### Computed mean nearest-neighbour distance and density of crystals that contain lithium

This table holds calculated mean nearest-neighbour distance and density for 13 crystals that contain lithium. The calculations used PBEsol and were run in VASP.

```
crystal	structure	mean nearest-neighbour distance (Å)	density (g/cm³)
LiInPtPb	F-43m	2.91	11.510
Li7Zn	P-6m2	2.85	1.346
Li4AlAgSn2	C2/m	2.75	4.381
Li3MgGa4	P-4m2	2.74	4.176
Li2Mn3Te4	Cm	2.71	4.993
Li3Ge2	P4/mbm	2.61	3.335
Li4Fe3CoSe8	R-3m	2.47	5.603
LiTaAlP3	Ama2	2.39	4.407
Li2NbBiO6	Fm-3m	2.14	5.295
Li2TaNb3In2N8	C222	2.14	7.976
LiFeO2	I4_1/amd	1.95	4.881
Li2AgF6	Cmmm	1.95	3.897
Li2MnO2F	Cc	1.94	3.799
```

Of the crystals in the table, LiInPtPb has the highest density, at 11.510 g/cm³, and Li7Zn has the lowest density, at 1.346 g/cm³. Across the table, the density and the mean nearest-neighbour distance vary without a clear pattern between them.